A table of crystals that contain lead with their band gaps

Below are 9 crystals that contain lead. Their band gaps come from WC calculations carried out in FLEUR MaX-R8.1. Each crystal structure had been relaxed with r2SCAN beforehand. The mean atomic mass needs no calculation beyond the formula itself. A band gap from WC is typically smaller than the measured one.

| crystal | structure | band gap (eV) | mean atomic mass (u) |
|---|---|---|---|
| Co2SnPb3 | Fmm2 | 0.00 | 143.03 |
| CdSn2Pb3Se6 | Cmmm | 0.00 | 120.44 |
| Pb4Bi2O | I4/mmm | 0.00 | 180.39 |
| Pb3Se2S | P-3m1 | 0.29 | 135.27 |
| Pb2SeS | C2/m | 0.31 | 131.36 |
| BaSn2PbO6 | Amm2 | 0.96 | 67.79 |
| CsPbI2Br | P4/mmm | 1.34 | 134.76 |
| PbCl2 | Pnma | 3.73 | 92.70 |
| Ca3PbF8 | Pm-3m | 5.01 | 39.95 |

Averaged over the 3 crystals that contain selenium, the band gap is 0.20 eV. For the remaining crystals the mean is 1.84 eV. Comparing any two crystals, the one with the higher mean atomic mass usually has the smaller band gap. Pb3Se2S and CdSn2Pb3Se6 go against this tendency: Pb3Se2S has the higher mean atomic mass (135.27 u against 120.44 u), yet its band gap, 0.29 eV, is larger than that of CdSn2Pb3Se6, 0.00 eV.